### Worked example: lattice parameter c, mean nearest-neighbour distance and density of states near the Fermi level of crystals of space group P2 that contain silicon

Below you will find 11 crystals of space group P2 that contain silicon, together with their lattice parameter c, mean nearest-neighbour distance and density of states near the Fermi level. These numbers were calculated using VASP and r2SCAN.

```
crystal,c (Å),mean nearest-neighbour distance (Å),DOS within 0.2 eV of the Fermi level (states/eV per atom)
ZrTaNbSi6,4.844,2.592,0.21
ZrTiWSi6,4.779,2.552,0.24
HfTiMoSi6,4.766,2.551,0.25
ZrTaVSi6,4.798,2.540,0.25
TiTaVSi6,4.687,2.515,0.28
ZrTaMoSi6,4.813,2.561,0.29
TiTaMoSi6,4.716,2.533,0.30
TiNbMoSi6,4.718,2.534,0.31
TiNbWSi6,4.718,2.532,0.32
ZrTiVSi6,4.767,2.542,0.33
TiVMoSi6,4.641,2.499,0.36
```

As a rule, crystals with a larger mean nearest-neighbour distance have a lower density of states near the Fermi level, though there are exceptions. Not every pair follows this. The density of states near the Fermi level of ZrTiVSi6 (0.33 states/eV per atom) is higher than that of TiTaVSi6 (0.28 states/eV per atom), even though ZrTiVSi6 has a larger mean nearest-neighbour distance, 2.542 Å against 2.515 Å. Only one element differs along the series TiVMoSi6 0.36 states/eV per atom, TiNbMoSi6 0.31 states/eV per atom, TiTaMoSi6 0.30 states/eV per atom, each time taking the next element down the same group, and each step brings a fall in the density of states near the Fermi level.